Below are the volume per atom and Fermi velocity of 9 crystals that contain aluminium. They were calculated, not measured. The method was r2SCAN, and the program was GPAW 26.7.0. The mean atomic mass depends only on the formula. It is not an output of the calculations.

```json
[
  {"crystal": "AlNi", "structure": "Cmcm", "mean atomic mass (u)": 42.84, "volume per atom (Å³)": 12.258, "mean Fermi velocity (×10⁵ m/s)": 6.237},
  {"crystal": "AlAuO2", "structure": "P3m1", "mean atomic mass (u)": 63.99, "volume per atom (Å³)": 12.899, "mean Fermi velocity (×10⁵ m/s)": 1.392},
  {"crystal": "Al2CuRu", "structure": "P4/mmm", "mean atomic mass (u)": 54.64, "volume per atom (Å³)": 13.110, "mean Fermi velocity (×10⁵ m/s)": 6.654},
  {"crystal": "AlCu2Pt", "structure": "Heusler", "mean atomic mass (u)": 87.29, "volume per atom (Å³)": 13.188, "mean Fermi velocity (×10⁵ m/s)": 10.845},
  {"crystal": "Al3W", "structure": "I4/mmm", "mean atomic mass (u)": 66.20, "volume per atom (Å³)": 14.966, "mean Fermi velocity (×10⁵ m/s)": 4.119},
  {"crystal": "AlAs", "structure": "NiAs type", "mean atomic mass (u)": 50.95, "volume per atom (Å³)": 18.141, "mean Fermi velocity (×10⁵ m/s)": 6.960},
  {"crystal": "MgAl", "structure": "Fd-3m", "mean atomic mass (u)": 25.64, "volume per atom (Å³)": 18.858, "mean Fermi velocity (×10⁵ m/s)": 10.436},
  {"crystal": "AlAgGe", "structure": "half-Heusler", "mean atomic mass (u)": 69.16, "volume per atom (Å³)": 19.421, "mean Fermi velocity (×10⁵ m/s)": 8.009},
  {"crystal": "Al2In", "structure": "CdI2 type", "mean atomic mass (u)": 56.26, "volume per atom (Å³)": 19.422, "mean Fermi velocity (×10⁵ m/s)": 13.585}
]
```

In most pairs of crystals, the one with the larger volume per atom also has the higher Fermi velocity. Compare Al3W with Al2CuRu. Al3W has the larger volume per atom of the two, 14.966 Å³ against 13.110 Å³. Its Fermi velocity is still lower, 4.119 ×10⁵ m/s against 6.654 ×10⁵ m/s. This pair is an exception.